## Calculated band gaps of crystals of space group C2/m that contain oxygen

Calculations with RPBE in GPAW 26.7.0 were carried out for 9 crystals of space group C2/m that contain oxygen, and the resulting band gaps are tabulated below. Before the values were computed, the structures were relaxed with PBE. Unlike the other columns, the mean atomic mass is obtained from the formula alone and was not calculated.

<table>
<tr><th>crystal</th><th>band gap (eV)</th><th>mean atomic mass (u)</th></tr>
<tr><td>Hf3SnO8</td><td>2.8</td><td>65.2</td></tr>
<tr><td>Sr2RuSnO6</td><td>0.0</td><td>49.1</td></tr>
<tr><td>Lu2Si2O7</td><td>5.0</td><td>47.1</td></tr>
<tr><td>ZnSnO3</td><td>0.8</td><td>46.4</td></tr>
<tr><td>Sr2TiSnO6</td><td>2.8</td><td>43.8</td></tr>
<tr><td>Mn4HgO8</td><td>0.2</td><td>42.2</td></tr>
<tr><td>AlInO3</td><td>2.3</td><td>38.0</td></tr>
<tr><td>Mn4ZnO8</td><td>0.0</td><td>31.8</td></tr>
<tr><td>Y2Si2O7</td><td>5.1</td><td>31.5</td></tr>
</table>

Although the mean atomic mass is almost equal for Mn4ZnO8 (31.8 u) and Y2Si2O7 (31.5 u), a clear difference in band gap is found, 0.0 eV compared with 5.1 eV. No clear relation between the mean atomic mass and the band gap can be seen in this table.